Formation energy and mean nearest-neighbour distance of crystals of space group Cm that contain oxygen

For 15 crystals of space group Cm that contain oxygen, the formation energy and mean nearest-neighbour distance were calculated with MACE-MPA-0, using MACE 0.3.16. The results are given in the following table. The mean atomic mass in the table is not a result of the calculations. It follows directly from the chemical formula.

```
crystal,formation energy (eV/atom),mean atomic mass (u),mean nearest-neighbour distance (Å)
Lu3YO6,-3.7372,71,2.22
Y2ScNbO7,-3.4185,39,1.99
SiO2,-2.9704,20,1.62
ScGaO3,-2.7722,33,1.94
Sc3Zn2InO8,-2.6542,36,2.04
Al3BiO6,-2.5094,39,1.88
Sc2Zn2GaInO8,-2.3245,38,2.02
BaSr3I4O2,-2.3163,94,2.82
AlInO3,-2.3015,38,1.92
Mg3CuO4,-2.2153,25,2.03
Mg3Zn4O7,-2.0771,32,1.99
BaSrBi2O6,-1.9783,74,2.27
Ba4Cu2S3O3,-1.6378,68,2.33
Zn2CdO3,-1.4051,49,2.03
Zn3CdHg2O6,-1.0260,67,2.07
```

The largest mean nearest-neighbour distance in the table is that of BaSr3I4O2, at 2.82 Å, and the smallest is that of SiO2, at 1.62 Å. The data show that a larger mean nearest-neighbour distance is usually found alongside a higher mean atomic mass. One departure from this concerns Al3BiO6 and Mg3CuO4. Although the mean atomic mass of Al3BiO6 is higher, at 39 u against 25 u, its mean nearest-neighbour distance is smaller, at 1.88 Å against 2.03 Å. Calculations of this kind do not show whether all of these crystals can be made, and some of them exist only on paper.